Table of mean nearest-neighbour distance, effective electron mass and minimum direct gap for crystals that contain oxygen

Below are mean nearest-neighbour distance, effective electron mass and minimum direct gap of 8 crystals that contain oxygen. We calculated them with VASP at the MS2 level.

```
crystal,structure,mean nearest-neighbour distance (Å),electron mass (mₑ),minimum direct gap (eV)
TiO2,P6_222,1.82,1.3,3.81
CsLuC2O6,C2/c,1.55,1.1,5.15
Zr2HfSiO8,C2/m,1.91,0.7,2.79
BaTiO3,cubic perovskite,2.16,0.6,2.27
LaScO3,P-6m2,2.22,0.5,2.19
LaYMgO4,I4mm,2.07,0.5,3.08
Cs2Y2S3O,Pm,2.72,0.5,2.39
Mg5CdO6,C2/m,2.10,0.3,3.20
```

The largest minimum direct gap in the table belongs to CsLuC2O6, at 5.15 eV. The smallest belongs to LaScO3, at 2.19 eV. Where the minimum direct gap is larger, the mean nearest-neighbour distance is usually smaller. Mg5CdO6 breaks the pattern when set beside Zr2HfSiO8. Its minimum direct gap is larger (3.20 eV against 2.79 eV). Its mean nearest-neighbour distance, however, is larger (2.10 Å against 1.91 Å).